## Results for crystals of the NiAs type: density, Fermi velocity and lattice parameter a

The following 13 crystals of the NiAs type were calculated with rev-vdW-DF2 in VASP, and the table gives their density, Fermi velocity and lattice parameter a. The mean atomic mass is not a calculated quantity. It follows directly from the chemical formula.

\begin{tabular}{lrrrr}
\hline
crystal & density (g/cm³) & mean atomic mass (u) & mean Fermi velocity (×10⁵ m/s) & a (Å) \\
\hline
NiSe & 7.483 & 68.8 & 4.1 & 3.6843 \\
FeS & 6.019 & 44.0 & 2.7 & 3.3205 \\
MoP & 7.300 & 63.5 & 5.8 & 3.2200 \\
ScTe & 5.678 & 86.3 & 2.9 & 4.0961 \\
CuTe & 7.722 & 95.6 & 7.6 & 4.2256 \\
FeTe & 8.442 & 91.7 & 3.0 & 4.0692 \\
SnS & 5.033 & 75.4 & 5.5 & 3.9670 \\
BS & 3.271 & 21.4 & 10.5 & 3.0426 \\
ScSe & 5.038 & 62.0 & 3.2 & 3.7730 \\
SnTe & 6.239 & 123.2 & 6.0 & 4.3818 \\
MoN & 9.173 & 55.0 & 6.8 & 2.8460 \\
AlCu & 5.549 & 45.3 & 7.7 & 2.7755 \\
ScS & 3.593 & 38.5 & 4.0 & 3.5901 \\
\hline
\end{tabular}

There is a tendency for the lattice parameter a to be larger in crystals whose mean atomic mass is higher, with some exceptions. MoN and ScS do not follow this tendency. MoN has the higher mean atomic mass (55.0 u against 38.5 u), but its lattice parameter a (2.8460 Å) is smaller than that of ScS (3.5901 Å). The lattice parameter a increases steadily along the series ScS 3.5901 Å, ScSe 3.7730 Å, ScTe 4.0961 Å.